## Progress table: longitudinal speed of sound, bulk modulus and transverse speed of sound of crystals that contain silicon

The table below lists the longitudinal speed of sound, bulk modulus and transverse speed of sound I have calculated so far for 9 crystals that contain silicon, using PET-OMAD-S+D3(BJ) in UPET 0.3.1. Mean atomic masses follow from the formulas alone. They are not output of the calculations.

```
crystal     structure  longitudinal speed of sound (km/s)  bulk modulus (GPa)  transverse speed of sound (km/s)  mean atomic mass (u)
SiGe5N8          R-3m                               9.025                 256                             5.531                    36
Mg4Si3SnN8       P3m1                               8.243                 153                             4.525                    26
Si3Ge2SnN8         Pm                               7.253                 148                             3.946                    33
Hf2SiN4         I-42d                               6.005                 197                             3.196                    63
Hf3Si3N8           C2                               6.085                 181                             3.180                    52
SiGePbN4           Pm                               5.708                 146                             2.912                    52
Mg2SiSe4       spinel                               5.097                  67                             2.844                    56
Si2GeS6            C2                               4.485                  37                             2.343                    36
Si3GeSe4S4         P1                               3.681                  27                             2.198                    50
```

- The transverse speed of sound ranges from 2.198 km/s for Si3GeSe4S4 to 5.531 km/s for SiGe5N8.
- As far as I can see, the transverse speed of sound tends to follow the longitudinal speed of sound: where the longitudinal speed of sound is higher, the transverse speed of sound is usually higher too.
- I note an exception in Hf3Si3N8 compared with Hf2SiN4: its longitudinal speed of sound is higher (6.085 km/s versus 6.005 km/s), while its transverse speed of sound is lower (3.180 km/s versus 3.196 km/s).
- For the 6 entries that contain nitrogen, I get a mean transverse speed of sound of 3.882 km/s. The other crystals give a mean of 2.462 km/s.